# Worked example: the maximum atomic spin moment and gap between filled and empty levels of point defects in crystals that contain oxygen

We begin with a table of 14 point defects in crystals that contain oxygen. It shows the maximum atomic spin moment and gap between filled and empty levels of each crystal, calculated in the unnamed code with r2SCAN+rVV10. It should be mentioned that the crystal structures were taken from an earlier relaxation with PBE.

```
crystal,crystal structure,defect,max. spin moment of an atom (μB),gap between filled and empty levels (eV)
Na2CoSnO4,C2/m,"Sn vacancy, cell of 31 atoms",2.826,0.922
HfGeO4,I4_1/a,"Nb-doped, cell of 24 atoms",0.414,0.629
SrAg4PbO4,C2,"P-doped, cell of 30 atoms",0.237,0.514
CsInWMoO8,P3m1,"Cs interstitial, cell of 37 atoms",0.131,0.356
SiGeO4,P2_1/c,"Bi-doped, cell of 48 atoms",0.144,0.351
Na2CO3,C2/m,"B-doped, cell of 48 atoms",0.218,0.204
CaCrO4,I4_1/amd,"O vacancy, cell of 35 atoms",1.297,0.028
AlFe2BiO6,R3,"Li interstitial, cell of 41 atoms",3.728,0.017
RbLuSO,R3m,"Rb interstitial, cell of 29 atoms",0.025,0.000
SrFe2P4O14,P-1,"Ge-doped, cell of 42 atoms",3.962,0.000
LuYAl2O6,Imm2,"Al vacancy, cell of 39 atoms",0.487,0.000
MgZn3Cd2O6,C2,"Zn vacancy (site 1 of 2), cell of 35 atoms",0.289,0.000
Li2MgMn3O8,R-3m,"F interstitial, cell of 29 atoms",2.540,0.000
MgNiO2,C2/m,"Ni vacancy (site 2 of 2), cell of 23 atoms",1.627,0.000
```

The gap between filled and empty levels does not follow the maximum atomic spin moment in any clear way here. It is useful to divide the table into two groups. For the 3 crystals that contain magnesium, the mean gap between filled and empty levels is 0.000 eV. For the other crystals it is 0.275 eV.